VASP calculations with PBE+D3(BJ) gave the volume per atom, maximum atomic spin moment, density and formation energy of the 9 crystals that contain vanadium tabulated below.

| crystal | structure | volume per atom (Å³) | max. spin moment of an atom (μB) | density (g/cm³) | formation energy (eV/atom) |
|---|---|---|---|---|---|
| VSnTe2S2 | P-6m2 | 22.611 | 0.9 | 5.98 | -0.278 |
| ZrHfTaVTe8 | P2/m | 26.518 | 1.6 | 7.94 | -0.563 |
| HfVSe2S2 | P-3m1 | 20.012 | 1.2 | 6.24 | -1.051 |
| VInTe2Se2 | P-6m2 | 23.885 | 1.1 | 6.71 | -0.201 |
| V2TeS3 | Imm2 | 18.098 | 0.6 | 4.98 | -0.805 |
| V2Te2SeS | P3m1 | 20.441 | 0.8 | 6.34 | -0.529 |
| VSeS | P-3m1 | 17.927 | 0.8 | 5.00 | -0.842 |
| V2TeSe2S | P3m1 | 19.643 | 0.9 | 5.91 | -0.647 |
| VBiSe4 | P2/m | 23.169 | 0.7 | 6.88 | -0.373 |

The formation energy is highest for VInTe2Se2 and lowest for HfVSe2S2, at -0.201 eV/atom and -1.051 eV/atom. Crystals with a higher formation energy mostly have a larger volume per atom. VSnTe2S2 is an exception: its formation energy is higher than that of ZrHfTaVTe8 (-0.278 eV/atom against -0.563 eV/atom), yet its volume per atom is smaller (22.611 Å³ against 26.518 Å³). Another exception concerns V2TeS3, whose formation energy of -0.805 eV/atom is higher than the -1.051 eV/atom of HfVSe2S2, but whose volume per atom of 18.098 Å³ is smaller than the 20.012 Å³ of HfVSe2S2.